Defect formation energy and maximum shift of a host atom of point defects in crystals that contain boron

Here we have 17 point defects in crystals that contain boron, and for each one the defect formation energy and maximum shift of a host atom were calculated with PBEsol, using the unnamed code.

| crystal | crystal structure | defect | defect formation energy (eV) | max. shift of a host atom (Å) |
|---|---|---|---|---|
| FeBO3 | R-3c | B-on-Fe antisite, cell of 40 atoms | −0.3 | 0.340 |
| Cr3B2 | P4/mbm | H interstitial, cell of 31 atoms | 0.6 | 0.219 |
| Fe2MoB4 | Immm | B vacancy (5-fold site), cell of 34 atoms | 0.9 | 0.081 |
| Co9Ge4B2 | I-42m | Co interstitial, cell of 31 atoms | 1.1 | 0.291 |
| Mg3BN3 | P4/mmm | B interstitial, cell of 57 atoms | 1.5 | 0.720 |
| Ta3B4 | Immm | B vacancy (9-fold site), cell of 34 atoms | 1.7 | 0.037 |
| MnCoB2 | I-4m2 | B vacancy (site 2 of 2), cell of 31 atoms | 2.0 | 0.055 |
| Mg3Ni20B6 | Fm-3m | Ni interstitial, cell of 30 atoms | 2.2 | 0.132 |
| Fe6Ge2B | P-62m | Ge vacancy, cell of 26 atoms | 2.4 | 0.088 |
| ThRu3B2 | P6/mmm | Ru vacancy, cell of 35 atoms | 2.6 | 0.188 |
| ZnAlIr4B4 | C2/m | Ir vacancy (site 1 of 2), cell of 29 atoms | 2.9 | 0.473 |
| AlBN2 | Pmc2_1 | H interstitial, cell of 65 atoms | 3.1 | 0.707 |
| BC2N | P222_1 | C vacancy (next to 2 C and 2 N), −0.8% biaxial strain in the (010) plane, cell of 63 atoms | 4.8 | 0.173 |
| Lu2AlGaB8 | Amm2 | Ga-on-Lu antisite, cell of 24 atoms | 4.8 | 0.099 |
| BSb | zinc blende | Sb vacancy, cell of 31 atoms | 6.2 | 0.139 |
| NaMgBO3 | C2/c | O vacancy (5-fold site), cell of 35 atoms | 6.4 | 0.178 |
| RbBF4 | Cmcm | Rb vacancy, cell of 35 atoms | 7.6 | 0.205 |

If you run down the column, the B interstitial in Mg3BN3 has the largest maximum shift of a host atom at 0.720 Å, and the B vacancy in Ta3B4 has the smallest at 0.037 Å. If you try to line up the defect formation energies against the maximum shifts of a host atom, no clear pattern comes out for these crystals. The mean maximum shift of a host atom is 0.533 Å for the 3 crystals that contain nitrogen and 0.180 Å for all the rest.

The energies are for atoms exchanged with the pure elements, and the defects are neutral.